### Band gap and density in crystals that contain rubidium

This table covers 19 crystals that contain rubidium. Its columns hold the band gap and density, which we obtain from PBEsol calculations in VASP 6.6.1.

```
crystal              structure  band gap (eV)  density (g/cm³)
Rb5Cd2As3               I4/mmm            0.0              4.5
RbTiPBr2                 P-6m2            0.0              3.7
RbGaSeO                   Pmm2            0.0              4.4
Rb2KTi3P3Br6             P-62m            0.0              3.6
RbTi2PC                   P4mm            0.0              3.3
Rb2NbCl6                 Fm-3m            0.0              3.2
RbWO3         cubic perovskite            0.0              8.5
RbAu3AsI                  P3m1            0.2              7.7
Rb2Pd3Te4                 Fddd            0.4              6.1
Rb2InAgCl6               Fm-3m            0.8              3.7
Rb2CdPbCl6              P4/mmm            0.9              3.7
RbKPb2I6                P4/mmm            1.2              4.4
RbNbO3        cubic perovskite            1.4              5.8
Rb3KHg2O4                 Amm2            2.1              5.4
RbK2Nb3O9                 P3m1            2.2              5.0
CsRbZrCl6                F-43m            3.6              3.2
CsRbAl2As2O7              Imm2            3.6              3.7
CsRbBr2                  P-3m1            4.2              3.6
Rb2SrZnF6               P4/mmm            4.4              4.1
```

If we take the 4 crystals that contain chlorine, their density averages 3.5 g/cm³. The rest average 4.9 g/cm³. Across the table, the band gap and the density vary without a clear pattern between them.